The volume per atom, Poisson's ratio and longitudinal speed of sound of 9 crystals that contain oxygen were calculated with SevenNet-l3i5. The program was SevenNet. The results are in the table.

```
crystal,volume per atom (Å³),Poisson's ratio,longitudinal speed of sound (km/s)
Sc3AlO6 (R32),11.117,0.3004,8.70
Sr2CaMgC4O12 (Pm),12.152,0.3376,5.52
Ba2SrTi3O9 (Cm),13.154,0.3251,5.25
Sc4S3O3 (R32),16.067,0.3370,6.70
Hf2SiSnO8 (Imm2),11.483,0.3005,6.55
Ti2NbWO8 (Immm),11.604,0.3379,7.00
HfTiMn2O6 (R3),11.841,0.3478,6.02
HfTiN2O (Cc),11.657,0.3215,6.43
Hf2SiGeO8 (Immm),10.764,0.2806,7.10
```

The volume per atom and the longitudinal speed of sound mostly move in opposite ways. A crystal with a larger volume per atom usually has a lower longitudinal speed of sound. Compare Sc4S3O3 and HfTiMn2O6. The volume per atom is larger for Sc4S3O3, 16.067 Å³ against 11.841 Å³. Still, the longitudinal speed of sound of Sc4S3O3 is higher, 6.70 km/s against 6.02 km/s. Of all the crystals, Sc3AlO6 has the highest longitudinal speed of sound. It is 8.70 km/s. At the other end stands Ba2SrTi3O9, with 5.25 km/s.